For 17 crystals of three elements, density and shortest interatomic distance were calculated with PBEsol, using the unnamed code. The table gives the results. The mean atomic mass is not a calculated result. It follows from the formula.

| crystal | density (g/cm³) | shortest distance (Å) | mean atomic mass (u) |
|---|---|---|---|
| Mg2VN3 (Cmc2_1) | 3.3 | 1.765 | 23.6 |
| ScOF (P2_1/c) | 3.9 | 2.061 | 26.7 |
| CsGeBr3 (cubic perovskite) | 4.5 | 2.737 | 89.1 |
| SrB3C3 (Pm-3n) | 4.6 | 1.712 | 22.3 |
| NaCuI3 (cubic perovskite) | 4.9 | 2.713 | 93.4 |
| FeHO2 (Pmn2_1) | 5.4 | 1.071 | 22.2 |
| NbPS (Immm) | 5.5 | 2.224 | 52.0 |
| CdGeAs2 (chalcopyrite) | 5.6 | 2.447 | 83.7 |
| AlTlF4 (P4/mmm) | 6.1 | 1.782 | 51.2 |
| LaTeCl (P4/nmm) | 6.1 | 2.980 | 100.7 |
| ZnGeO3 (R-3) | 6.2 | 1.881 | 37.2 |
| Ge2Sb2Te5 (Cm) | 6.3 | 2.745 | 114.1 |
| BaMn2As2 (I4/mmm) | 6.8 | 2.372 | 79.4 |
| Sn2Rh3S2 (R-3m) | 8.3 | 2.294 | 87.2 |
| TaAgO3 (cubic perovskite) | 9.1 | 1.976 | 67.4 |
| Bi2SO2 (Pnnm) | 9.2 | 2.278 | 96.4 |
| PbGeO3 (cubic perovskite) | 9.6 | 1.921 | 65.6 |

2.980 Å for LaTeCl is the largest shortest interatomic distance listed. The smallest is 1.071 Å, for FeHO2. As a rule, where the mean atomic mass is higher, the shortest interatomic distance is larger too. Bi2SO2 and CdGeAs2 go against this. Bi2SO2 has the higher mean atomic mass (96.4 u against 83.7 u), yet its shortest interatomic distance is smaller: 2.278 Å against 2.447 Å. The same break shows for AlTlF4 against ScOF. With the higher mean atomic mass, 51.2 u against 26.7 u, AlTlF4 still has a shortest interatomic distance that is smaller, 1.782 Å against 2.061 Å. Averaged over the 6 crystals that contain oxygen, the shortest interatomic distance comes to 1.865 Å. Over the others it comes to 2.343 Å.